The values below are density, formation energy and mean nearest-neighbour distance of 15 crystals that contain iron, computed with SevenNet-l3i5 as implemented in SevenNet. Unlike the other columns, the mean atomic mass comes directly from the formula, not from the calculations.

```
crystal     structure  density (g/cm³)  formation energy (eV/atom)  mean atomic mass (u)  mean nearest-neighbour distance (Å)
RbFeBr4        P4/mmm              3.8                      -0.846                 76.82                               2.7055
La2MnFeSi2      P-4m2              6.2                      -0.560                 74.13                               2.5871
FeAsSe         P2_1/c              7.3                      -0.357                 69.91                               2.3443
FeNiB2         Pmc2_1              7.0                      -0.311                 34.04                               1.9538
V4Fe4BiAs3      P-43m              7.9                      -0.207                 71.74                               2.4208
FeNiSn2        P6/mmm              8.1                      -0.170                 87.99                               2.6573
FeSbAs         Pmn2_1              7.9                      -0.155                 84.18                               2.4443
Fe3Se2S         P-6m2              6.8                      -0.139                 59.59                               2.3729
Fe3Pd2         P4/mmm              9.4                      -0.109                 76.08                               2.6018
Fe4Co6NiPt       Fmm2             10.0                      -0.089                 69.23                               2.4547
MnFeNi           I4mm              8.7                      -0.070                 56.49                               2.3916
FeNiPt2         P-6m2             15.4                      -0.016                126.17                               2.6031
Cr6FeNi          Pm-3              7.7                      -0.004                 53.31                               2.2874
FeSnPb           Ima2             10.1                       0.205                127.25                               2.8053
FeRu2Bi       Heusler             12.1                       0.337                116.74                               2.7493
```

- Of all entries, FeNiPt2 has the highest density, 15.4 g/cm³, and RbFeBr4 the lowest, 3.8 g/cm³.
- In this table, density and formation energy tend to rise together.
- Compare Fe3Pd2 and Cr6FeNi: the density is 9.4 g/cm³ for Fe3Pd2 and 7.7 g/cm³ for Cr6FeNi, yet the formation energy of Fe3Pd2, -0.109 eV/atom, is lower than that of Cr6FeNi, -0.004 eV/atom.